**Crystals of space group R3c: lattice parameter a, elastic constant C13 and effective electron mass**

We calculated the lattice parameter a, elastic constant C13 and effective electron mass of 8 crystals of space group R3c. The method was PBEsol, and the program was Quantum ESPRESSO.

```
crystal   a (Å)  C13 (GPa)  electron mass (mₑ)
LiTaO3   5.1391      83.51               0.982
NaNbO3   5.4962      69.31               0.832
LiBiO3   5.3251      61.46               0.486
ZrZnO3   5.2887     117.20               0.485
ScInO3   5.3965     118.92               0.393
HfZnO3   5.2745     122.66               0.393
LiTaSe3  6.5247      37.78               0.336
AlInS3   6.2952      52.46               0.141
```

HfZnO3 has the highest elastic constant C13 in the table, 122.66 GPa. LiTaSe3 has the lowest, 37.78 GPa. In most cases, a crystal with a higher elastic constant C13 has a smaller lattice parameter a. This is a tendency, not a law. Among the departures from this tendency is ScInO3. Its elastic constant C13 of 118.92 GPa exceeds the 83.51 GPa of LiTaO3, whereas its lattice parameter a (5.3965 Å) is larger than the 5.1391 Å found for LiTaO3. Of the crystals here, 3 contain lithium. For them the mean elastic constant C13 is 60.92 GPa, against 96.11 GPa for the others.